Table of band gap and electron affinity for films that contain aluminium

This table covers 9 films that contain aluminium. It gives their band gap and electron affinity, calculated with PBE. The program was the unnamed code.

| crystal | crystal structure | film | band gap (eV) | electron affinity (eV) |
|---|---|---|---|---|
| ScAl3Ga2N6(010) | C2/m | 8.9 Å | 0.23 | 4.70 |
| Al3As2P(11-20) | P3m1 | 10.0 Å | 0.88 | 4.55 |
| Al6As5P(10-10) | P31m | 6.0 Å | 1.04 | 4.45 |
| AlGa5N6(10-10) | P31m | 14.4 Å | 1.94 | 3.96 |
| La2AlFeO6(11-20) | R-3 | 5.5 Å | 0.44 | 3.95 |
| ScAlIn2N4(010) | Cm | 5.2 Å | 0.72 | 3.92 |
| AlP(10-10) | wurtzite | 6.7 Å | 1.86 | 3.90 |
| Al2GaIn2P5(11-20) | R3m | 4.0 Å | 2.06 | 3.66 |
| Y2ScAlO6(11-20) | P-6m2 | 3.5 Å | 3.54 | 2.36 |

ScAl3Ga2N6(010) has the largest electron affinity in the table, 4.70 eV. Y2ScAlO6(11-20) has the smallest electron affinity, 2.36 eV. There is a negative tendency. Where the electron affinity is larger, the band gap is mostly smaller. Not every pair fits. For Al3As2P(11-20) the electron affinity is 4.55 eV and the band gap is 0.88 eV. For La2AlFeO6(11-20) they are 3.95 eV and 0.44 eV. The band gap of Al3As2P(11-20) is larger, although its electron affinity is larger. Same electron affinity, nearly: 3.96 eV for AlGa5N6(10-10), 3.95 eV for La2AlFeO6(11-20). The band gap, however, is 1.94 eV and 0.44 eV.